Calculated bulk modulus, Poisson's ratio, elastic constant C33 and elastic constant C44 for crystals that contain arsenic

Here are 7 crystals that contain arsenic. For each I give the bulk modulus, Poisson's ratio, elastic constant C33 and elastic constant C44 as I calculated them at the MACE-MPA-0 level with MACE 0.3.16.

| crystal | structure | bulk modulus (GPa) | Poisson's ratio | C33 (GPa) | C44 (GPa) |
|---|---|---|---|---|---|
| Li2TaAsO6 | P4/m | 152.43 | 0.21 | 381.28 | 86 |
| MnMoAsP | P3m1 | 158.58 | 0.24 | 289.94 | 181 |
| Nb2SiAs | P6_3/mmc | 151.72 | 0.28 | 234.92 | 136 |
| TiVAs | P4/nmm | 127.21 | 0.33 | 174.50 | 34 |
| AlGa2As2P | P3m1 | 76.96 | 0.28 | 141.08 | 34 |
| CdCoAs | P4/nmm | 93.82 | 0.45 | 136.94 | 1 |
| Al4GaSb2As3 | I-4m2 | 65.00 | 0.31 | 90.99 | 42 |

I see a general trend: a higher elastic constant C33 usually comes with a lower Poisson's ratio. Compare TiVAs with AlGa2As2P. The elastic constant C33 of TiVAs is 174.50 GPa, that of AlGa2As2P 141.08 GPa, but the Poisson's ratio of TiVAs, 0.33, is higher than that of AlGa2As2P, 0.28. The Poisson's ratio ranges from 0.21 for Li2TaAsO6 up to 0.45 for CdCoAs.